### Computed minimum direct gap, ionisation energy and electron affinity for films that contain lithium

Calculations with PBEsol, carried out in VASP, provided the minimum direct gap, ionisation energy and electron affinity of the 10 films that contain lithium given in the table. The geometries were not relaxed in these calculations but had been optimized earlier with PBE.

```
crystal             crystal structure                     film  minimum direct gap (eV)  ionisation energy (eV)  electron affinity (eV)
Li3YBi2(10-10)                  P-3m1                    8.1 Å                      0.3                   3.592                    3.38
LiScS2(11-20)                    R-3m                    3.7 Å                      2.9                   6.278                    3.43
Li2Ga2TeSe3(11-20)                  –   8 Å, Te at the surface                      1.2                   5.678                    4.49
Li6TeO6(10-11)                    R-3                   15.0 Å                      2.7                   4.927                    2.25
LiBeAs(100)                    P4/nmm                    9.4 Å                      1.4                   4.263                    3.21
Li3Sb(110)                      Fm-3m                   18.5 Å                      0.9                   3.940                    3.06
Li5I3Br2(110)                       –  11 Å, Br at the surface                      3.3                   5.308                    2.04
BaLiBi(10-10)                   P-62m                    7.3 Å                      0.4                   2.820                    2.42
LiPbIO(010)                      C2/m                   10.1 Å                      2.6                   5.740                    3.17
LiBC5(010)                       Amm2                    7.6 Å                      1.6                   5.304                    4.74
```

Of the crystals listed, Li5I3Br2(110) has the largest minimum direct gap (3.3 eV) and Li3YBi2(10-10) the smallest minimum direct gap (0.3 eV). The ionisation energies and minimum direct gaps in the table are broadly correlated: crystals with a higher ionisation energy mostly show a larger minimum direct gap. This trend is not followed by Li2Ga2TeSe3(11-20) and Li6TeO6(10-11). For Li2Ga2TeSe3(11-20), the ionisation energy is 5.678 eV and the minimum direct gap is 1.2 eV, while for Li6TeO6(10-11) they are 4.927 eV and 2.7 eV. Thus the ionisation energy of Li2Ga2TeSe3(11-20) is higher, but its minimum direct gap is smaller. Another deviation is observed for LiPbIO(010) and Li5I3Br2(110). The higher ionisation energy is obtained for LiPbIO(010) (5.740 eV, against 5.308 eV for Li5I3Br2(110)), but the minimum direct gap of LiPbIO(010), 2.6 eV, is smaller than the value of 3.3 eV obtained for Li5I3Br2(110).